**Density, lattice parameter a and Fermi velocity of crystals of space group P3m1 that contain selenium**

7 crystals of space group P3m1 that contain selenium were calculated with optB88-vdW in CP2K 2026.2. The table gives their density, lattice parameter a and Fermi velocity.

| crystal | density (g/cm³) | a (Å) | mean Fermi velocity (×10⁵ m/s) |
|---|---|---|---|
| MoTeSe | 7.0 | 3.463 | 2.8 |
| WTeSe | 8.9 | 3.490 | 3.2 |
| TiSeS | 4.2 | 3.488 | 3.3 |
| ZrTeSe | 5.7 | 3.902 | 3.4 |
| PtTeSe | 9.3 | 3.966 | 4.8 |
| PdTeSe | 7.4 | 3.981 | 5.5 |
| GeTeSe | 5.9 | 4.108 | 9.0 |

Crystals with a higher Fermi velocity mostly have a larger lattice parameter a as well. TiSeS and WTeSe go against this: TiSeS has the higher Fermi velocity (3.3 ×10⁵ m/s against 3.2 ×10⁵ m/s), yet its lattice parameter a is smaller, 3.488 Å against 3.490 Å.